## Computed density of states near the Fermi level, volume per atom and density across crystals that contain phosphorus

Calculated with PBEsol in GPAW 26.7.0, the density of states near the Fermi level, volume per atom and density of 9 crystals that contain phosphorus are collected in the table below.

```
crystal   structure  DOS within 0.2 eV of the Fermi level (states/eV per atom)  volume per atom (Å³)  density (g/cm³)
Co2AsP       Pmc2_1                                                       0.56                12.079            7.690
RuWP2        Pmn2_1                                                       0.60                13.715           10.499
Ta2NbWP4       P3m1                                                       0.30                15.198           10.414
NbP       NiAs type                                                       0.42                15.504            6.634
GaP          P4/mmm                                                       0.48                15.847            5.276
In2PN           R3m                                                       0.13                20.068            5.681
LiLaSnP2       Pmmm                                                       0.29                20.497            5.290
Sr2PH        P4/mmm                                                       0.06                24.142            3.563
CdSnAsP         R3m                                                       0.24                26.675            5.245
```

Crystals with a larger volume per atom mostly have a lower density, though not in every case. Against the tendency, RuWP2 shows a larger volume per atom than Co2AsP (13.715 Å³ vs. 12.079 Å³), while its density is higher (10.499 g/cm³ vs. 7.690 g/cm³).

Mean atomic mass explains the result: 86.7 u for RuWP2 against 55.9 u for Co2AsP. This more than offsets the larger volume per atom of RuWP2 and makes it the denser crystal. Volume per atom ranges from 12.079 Å³ for Co2AsP up to 26.675 Å³ for CdSnAsP.